This table lists the density and mean nearest-neighbour distance of 14 crystals that contain cobalt, which I calculated with EAM in LAMMPS. The column with the mean atomic mass comes from the formulas, not from the calculations.

| crystal | structure | mean atomic mass (u) | density (g/cm³) | mean nearest-neighbour distance (Å) |
|---|---|---|---|---|
| Fe2CoPt | P-6m2 | 91.4 | 12.8 | 2.505 |
| AlCoAg2 | Heusler | 75.4 | 7.9 | 2.737 |
| Co3Ni | P-6m2 | 58.9 | 8.9 | 2.454 |
| CoPd3 | C2/c | 94.5 | 11.2 | 2.660 |
| CoNi4Pd2Pt | P4mm | 87.7 | 11.8 | 2.513 |
| Co2Cu2Ag | C2/m | 70.6 | 9.1 | 2.574 |
| CoCu2Ag | P2 | 73.5 | 9.2 | 2.633 |
| Co3Ni4Ag | P2/m | 64.9 | 9.0 | 2.512 |
| Co3Pt2 | C2/m | 113.4 | 15.1 | 2.549 |
| CoNiCu | P3m1 | 60.4 | 8.9 | 2.496 |
| CoNi8Pt3 | Pmmm | 92.8 | 13.4 | 2.529 |
| Fe4Co3Ni | Cmmm | 57.4 | 8.3 | 2.456 |
| FeCo7 | Fmmm | 58.5 | 8.7 | 2.506 |
| Fe6Co | C2/m | 56.3 | 8.0 | 2.467 |

- I find the largest mean nearest-neighbour distance for AlCoAg2 (2.737 Å) and the smallest mean nearest-neighbour distance for Co3Ni (2.454 Å).
- Most crystals with a higher mean atomic mass also come out with a larger mean nearest-neighbour distance.
- Compare Fe2CoPt with Co2Cu2Ag. With 91.4 u against 70.6 u, Fe2CoPt has a higher mean atomic mass, yet its mean nearest-neighbour distance of 2.505 Å is smaller than the 2.574 Å of Co2Cu2Ag.